Calculated quantities: surface energy, mean nearest-neighbour distance and work function. Set: 12 films with (001) faces. Method: rev-vdW-DF2. Program: CP2K.

```json
[
  {"crystal": "PdSn(001)", "crystal structure": "Pnma", "film": "12.6 Å", "surface energy (J/m²)": 1.1, "mean nearest-neighbour distance (Å)": 2.7151, "work function (eV)": 4.354},
  {"crystal": "RuGe(001)", "crystal structure": "P2_13", "film": "4.9 Å", "surface energy (J/m²)": 1.5, "mean nearest-neighbour distance (Å)": 2.4214, "work function (eV)": 4.878},
  {"crystal": "ScN(001)", "crystal structure": "rock salt", "film": "13.6 Å", "surface energy (J/m²)": 1.5, "mean nearest-neighbour distance (Å)": 2.2089, "work function (eV)": 3.820},
  {"crystal": "IrGe(001)", "crystal structure": "Pnma", "film": "9.4 Å", "surface energy (J/m²)": 1.7, "mean nearest-neighbour distance (Å)": 2.4906, "work function (eV)": 4.742},
  {"crystal": "ZrN(001)", "crystal structure": "rock salt", "film": "6.8 Å", "surface energy (J/m²)": 1.8, "mean nearest-neighbour distance (Å)": 2.2364, "work function (eV)": 2.483},
  {"crystal": "ZrHfN2(001)", "crystal structure": "I4_1/amd", "film": "4.6 Å", "surface energy (J/m²)": 1.9, "mean nearest-neighbour distance (Å)": 2.1975, "work function (eV)": 3.057},
  {"crystal": "HfTa2C3(001)", "crystal structure": "I4/mmm", "film": "20.2 Å", "surface energy (J/m²)": 2.1, "mean nearest-neighbour distance (Å)": 2.1976, "work function (eV)": 3.879},
  {"crystal": "Zr2N(001)", "crystal structure": "rutile", "film": "6.6 Å", "surface energy (J/m²)": 2.4, "mean nearest-neighbour distance (Å)": 2.1519, "work function (eV)": 3.263},
  {"crystal": "VPt2(001)", "crystal structure": "Immm", "film": "8.4 Å", "surface energy (J/m²)": 2.6, "mean nearest-neighbour distance (Å)": 2.6837, "work function (eV)": 5.413},
  {"crystal": "WSi2(001)", "crystal structure": "I4/mmm", "film": "11.7 Å", "surface energy (J/m²)": 2.7, "mean nearest-neighbour distance (Å)": 2.5845, "work function (eV)": 4.668},
  {"crystal": "WMo2(001)", "crystal structure": "Fmmm", "film": "20.2 Å", "surface energy (J/m²)": 3.1, "mean nearest-neighbour distance (Å)": 2.7046, "work function (eV)": 4.726},
  {"crystal": "Hf2TaC3(001)", "crystal structure": "Immm", "film": "14.5 Å", "surface energy (J/m²)": 3.8, "mean nearest-neighbour distance (Å)": 2.2210, "work function (eV)": 3.571}
]
```

The largest value of mean nearest-neighbour distance is found for PdSn(001), the smallest for Zr2N(001). The two values are 2.7151 Å and 2.1519 Å. On the whole, mean nearest-neighbour distance follows work function. Entries with a larger work function mostly show a larger mean nearest-neighbour distance. The tendency does not hold for RuGe(001) compared with PdSn(001). Although the work function of RuGe(001) is larger (4.878 eV against 4.354 eV), its mean nearest-neighbour distance, 2.4214 Å, is smaller than the 2.7151 Å of PdSn(001).